The table below lists the density of states near the Fermi level and work function of 8 films with (0001) faces, all calculated with PBEsol in Quantum ESPRESSO 7.5. Before the calculations, the structures were relaxed with a different method, PBE.

<table>
<tr><th>crystal</th><th>crystal structure</th><th>film</th><th>DOS within 0.2 eV of the Fermi level (states/eV per atom)</th><th>work function (eV)</th></tr>
<tr><td>Cs(0001)</td><td>hcp</td><td>4.4 Å</td><td>1.10</td><td>2.2</td></tr>
<tr><td>Ga3Ni2(0001)</td><td>P-3m1</td><td>9.9 Å</td><td>0.38</td><td>4.4</td></tr>
<tr><td>Mn3Al3Ir2(0001)</td><td>–</td><td>8 Å, Al at the surface</td><td>0.96</td><td>4.7</td></tr>
<tr><td>Pd(0001)</td><td>hcp</td><td>4.6 Å</td><td>2.39</td><td>5.4</td></tr>
<tr><td>Tl(0001)</td><td>hcp</td><td>13.9 Å</td><td>0.53</td><td>3.6</td></tr>
<tr><td>Ru(0001)</td><td>hcp</td><td>17.2 Å</td><td>1.01</td><td>5.1</td></tr>
<tr><td>Ti(0001)</td><td>P6/mmm</td><td>10.4 Å</td><td>1.40</td><td>3.7</td></tr>
<tr><td>Ag(0001)</td><td>R-3m</td><td>21.8 Å</td><td>0.31</td><td>4.6</td></tr>
</table>

No consistent trend links the density of states near the Fermi level to the work function in these data. Pd(0001) stands out with the largest work function, 5.4 eV, whereas the smallest value, 2.2 eV, is found for Cs(0001).